Computed minimum direct gap and electron affinity of films with (110) faces

Covered here: 12 films with (110) faces, each with its minimum direct gap and electron affinity as calculated by r2SCAN in the unnamed code.

```
crystal       crystal structure    film  minimum direct gap (eV)  electron affinity (eV)
SnO2(110)                  Pbcn  11.0 Å                      1.8                     5.7
WSiO4(110)               I4_1md   4.3 Å                      0.9                     5.1
HgZnTe2(110)              I-42d   8.9 Å                      1.5                     3.8
ThBaTe4(110)               C2/m  11.4 Å                      1.5                     3.6
BeSe(110)           zinc blende  20.1 Å                      3.3                     3.4
CaMgGe(110)        half-Heusler   9.6 Å                      1.1                     2.7
SrGeF6(110)               Fm-3m  14.9 Å                      5.7                     2.5
PaYO4(110)             I4_1/amd   3.8 Å                      3.5                     2.2
MgO(110)              rock salt  22.3 Å                      2.8                     2.1
LiH(110)              rock salt  14.2 Å                      3.7                     1.0
Cs2SiF6(110)              Fm-3m  12.5 Å                      7.5                     0.7
SrF2(110)              fluorite  10.2 Å                      6.3                     0.5
```

Across the table, minimum direct gap mostly falls as electron affinity increases, so a larger electron affinity tends to mean a smaller minimum direct gap. Consider SnO2(110) and CaMgGe(110). Although the electron affinity of SnO2(110) is larger (5.7 eV against 2.7 eV), its minimum direct gap is larger: 1.8 eV against 1.1 eV. Among all entries, SnO2(110) shows the largest electron affinity (5.7 eV) and SrF2(110) the smallest (0.5 eV). Crystals that contain fluorine, 3 in all, reach a mean electron affinity of 1.2 eV. The remaining ones come to 3.3 eV.